The table lists the band gaps of 7 crystals of three elements, calculated with PW91+U in VASP. The crystal structures had been relaxed beforehand with PBE. The column of mean atomic mass is fixed by the composition and does not depend on the calculations.

```
crystal           mean atomic mass (u)  band gap (eV)
CrMoO6 (P4/mmm)                     30            0.0
AlCuS2 (I-42d)                      39            2.5
MoTeO6 (P4/mmm)                     40            0.0
W3MoO12 (P4)                        52            0.7
Cu3AgO2 (R-3m)                      55            0.8
CdZnS2 (R3m)                        60            1.4
GdCuAs2 (P4/nmm)                    93            0.0
```

Splitting the table into the 3 crystals that contain molybdenum and the rest gives a mean band gap of 0.2 eV for the first group and 1.2 eV for the second. Across the table, the band gap varies without evident dependence on the mean atomic mass.